### Crystals that contain yttrium compared by minimum direct gaps

The table below lists the minimum direct gaps of 14 crystals that contain yttrium, calculated with G0W0@PBE in VASP. All crystal structures had first been relaxed with r2SCAN, and the calculations were then carried out on those structures. The mean atomic mass in the table is not a result of the calculations but follows directly from the formula.

```json
[
  {"crystal": "Y2Si2O7", "structure": "C2/m", "mean atomic mass (u)": 31, "minimum direct gap (eV)": 6.950},
  {"crystal": "YScAl2N4", "structure": "P4mm", "mean atomic mass (u)": 30, "minimum direct gap (eV)": 1.018},
  {"crystal": "YAlO3", "structure": "R32", "mean atomic mass (u)": 33, "minimum direct gap (eV)": 6.162},
  {"crystal": "YAl3N4", "structure": "Pm-3m", "mean atomic mass (u)": 28, "minimum direct gap (eV)": 2.567},
  {"crystal": "Na2LaYO4", "structure": "C2/m", "mean atomic mass (u)": 42, "minimum direct gap (eV)": 5.733},
  {"crystal": "YAlAs2", "structure": "P3m1", "mean atomic mass (u)": 66, "minimum direct gap (eV)": 2.010},
  {"crystal": "Sr2YSbO6", "structure": "Fm-3m", "mean atomic mass (u)": 48, "minimum direct gap (eV)": 5.543},
  {"crystal": "YSc2InO6", "structure": "R3", "mean atomic mass (u)": 39, "minimum direct gap (eV)": 5.170},
  {"crystal": "Y2Te2O", "structure": "P-6m2", "mean atomic mass (u)": 90, "minimum direct gap (eV)": 1.583},
  {"crystal": "YGaIn4N6", "structure": "Cm", "mean atomic mass (u)": 58, "minimum direct gap (eV)": 1.098},
  {"crystal": "YGa2BN4", "structure": "P3m1", "mean atomic mass (u)": 37, "minimum direct gap (eV)": 2.531},
  {"crystal": "YNbO4", "structure": "P-4m2", "mean atomic mass (u)": 41, "minimum direct gap (eV)": 3.241},
  {"crystal": "LaYScAlO6", "structure": "R3", "mean atomic mass (u)": 40, "minimum direct gap (eV)": 6.365},
  {"crystal": "YSc2AlN4", "structure": "Pmmm", "mean atomic mass (u)": 33, "minimum direct gap (eV)": 1.193}
]
```

In the table, Y2Si2O7 has the largest minimum direct gap and YScAl2N4 the smallest, with values of 6.950 eV and 1.018 eV respectively. Within this set of crystals, the mean atomic mass and the minimum direct gap vary without any clear connection between them.

Calculations of this type leave open whether all the crystals listed can be made, and some of them have so far existed only on paper.